## Maximum atomic spin moment and lattice parameter a for a set of crystals of space group P4/mmm that contain nickel

This table contains 12 crystals of space group P4/mmm that contain nickel together with their maximum atomic spin moment and lattice parameter a, each calculated with LDA as implemented in VASP 6.6.1.

| crystal | max. spin moment of an atom (μB) | a (Å) |
|---|---|---|
| MnFe2Ni3 | 2.130 | 2.392 |
| CoNiC2 | 0.615 | 2.453 |
| NiPt | 0.000 | 2.673 |
| Al2CoNi | 0.000 | 2.803 |
| Fe5Co3Ni2 | 2.563 | 2.844 |
| CoNiGe2 | 0.169 | 2.873 |
| In2CoNi | 0.428 | 3.041 |
| Mn3CoNi8 | 2.694 | 3.436 |
| Mn3FeNi12 | 2.810 | 3.454 |
| Al2GaNi9 | 0.112 | 3.486 |
| Fe2Ni4SiGe | 2.089 | 3.503 |
| HfGa3Ni12 | 0.000 | 3.552 |

MnFe2Ni3 and Fe2Ni4SiGe have nearly the same maximum atomic spin moment (2.130 μB and 2.089 μB) but clearly different values of lattice parameter a (2.392 Å and 3.503 Å). The maximum atomic spin moment and the lattice parameter a show no systematic relation here. Grouping the table by whether the crystals contain iron gives a mean maximum atomic spin moment of 2.398 μB for those 4 crystals and 0.502 μB for the others.